**Films with (110) faces, computed band gap, electron affinity and ionisation energy**

This entry records calculated band gap, electron affinity and ionisation energy for 13 films with (110) faces. All values were obtained with PBEsol+D3 as implemented in GPAW. The structures used here are those obtained from a relaxation with PBEsol.

```
crystal         crystal structure                    film  band gap (eV)  electron affinity (eV)  ionisation energy (eV)
SiC(110)              zinc blende         6.2 Å, H-capped            2.4                     2.6                     5.1
Na2ZnGeO4(110)             C222_1                  10.9 Å            2.7                     2.8                     5.5
MgSe(110)             zinc blende                   8.4 Å            2.7                     3.7                     6.4
Cu4SeO(110)                 P-43m                  13.2 Å            0.4                     4.6                     5.0
BAs(110)              zinc blende                  10.1 Å            0.4                     4.7                     5.0
BPC2(110)                       –  11 Å, B at the surface            0.4                     4.7                     5.1
GaSb(110)             zinc blende                  17.3 Å            0.4                     4.1                     4.5
In2SbAs(110)                    –  9 Å, As at the surface            0.6                     4.1                     4.7
GaN(110)              zinc blende                   9.5 Å            1.7                     4.2                     5.9
InSb(110)                       –  9 Å, Sb at the surface            0.7                     3.9                     4.6
ZnSnP2(110)                 I-42d                   7.9 Å            0.6                     4.5                     5.2
BP(110)               zinc blende                  16.0 Å            0.3                     5.2                     5.5
ZnS(110)              zinc blende                   7.6 Å            2.5                     3.6                     6.1
```

Of the crystals in the table, 3 contain boron. Their mean band gap is 0.4 eV, while that of the other crystals is 1.5 eV. On the whole, the electron affinity is smaller where the band gap is larger, though the tendency is not strict. The tendency does not hold for MgSe(110) and SiC(110). Although the band gap of MgSe(110) is larger (2.7 eV, compared with 2.4 eV), its electron affinity of 3.7 eV is larger than the 2.6 eV of SiC(110).